**Density of states near the Fermi level, formation energy and maximum zone-centre phonon frequency without LO shift computed for a set of crystals that contain boron**

Listed below are 10 crystals that contain boron with their density of states near the Fermi level, formation energy and maximum zone-centre phonon frequency without LO shift, all calculated with PBEsol using VASP.

```
crystal   structure  DOS within 0.2 eV of the Fermi level (states/eV per atom)  formation energy (eV/atom)  max. phonon at Γ, no LO shift (cm⁻¹)
Zr2BC         P-3m1                                                       0.41                     −0.6003                                540.70
InBSbAs        P3m1                                                       0.41                      0.1531                                700.05
ScBSe3        I-4m2                                                       0.31                     −0.6796                                598.59
BSbN2          P3m1                                                       0.23                      0.2270                                900.84
CoB       NiAs type                                                       0.20                     −0.3456                                767.51
ScBN2        P4/mmm                                                       0.16                     −0.0761                                719.80
LaB6          Pm-3m                                                       0.13                     −0.5638                               1292.14
RhB       NiAs type                                                       0.13                     −0.4337                                589.57
YB6           Pm-3m                                                       0.12                     −0.3995                               1371.06
Sc2InBN4     P4/mmm                                                       0.11                     −0.6029                               1080.76
```

A higher density of states near the Fermi level mostly goes with a lower maximum zone-centre phonon frequency without LO shift in this table. BSbN2 and RhB are one exception to this tendency: BSbN2 has the higher density of states near the Fermi level (0.23 states/eV per atom against 0.13 states/eV per atom), yet its maximum zone-centre phonon frequency without LO shift is higher (900.84 cm⁻¹ against 589.57 cm⁻¹).